We calculate density of states near the Fermi level and surface energy for 7 films that contain vanadium with PBE, using VASP 6.6.1, and list them below.

```
crystal,crystal structure,film,DOS within 0.2 eV of the Fermi level (states/eV per atom),surface energy (J/m²)
VCoSi(010),Pnma,7.1 Å,1.335,3.0
VWN2(11-20),P-6m2,4.2 Å,0.984,2.7
TiVCo2Si2(010),P2_1/m,3.6 Å,0.920,2.4
VSn2(010),Fddd,9.5 Å,0.801,1.0
VWCN(11-20),R3m,4.6 Å,0.574,2.4
VCoNiSi6(100),I4mm,3.6 Å,0.501,1.4
VW2N3(010),Amm2,8.5 Å,0.496,2.1
```

Sorting by density of states near the Fermi level roughly sorts by surface energy too: the higher the density of states near the Fermi level, the higher the surface energy, on the whole. Exceptions exist, among them VSn2(010) and VW2N3(010). The density of states near the Fermi level of VSn2(010) is higher (0.801 states/eV per atom versus 0.496 states/eV per atom), while its surface energy is lower (1.0 J/m² versus 2.1 J/m²). Of all entries, VCoSi(010) has the highest density of states near the Fermi level, 1.335 states/eV per atom, and VW2N3(010) the lowest, 0.496 states/eV per atom.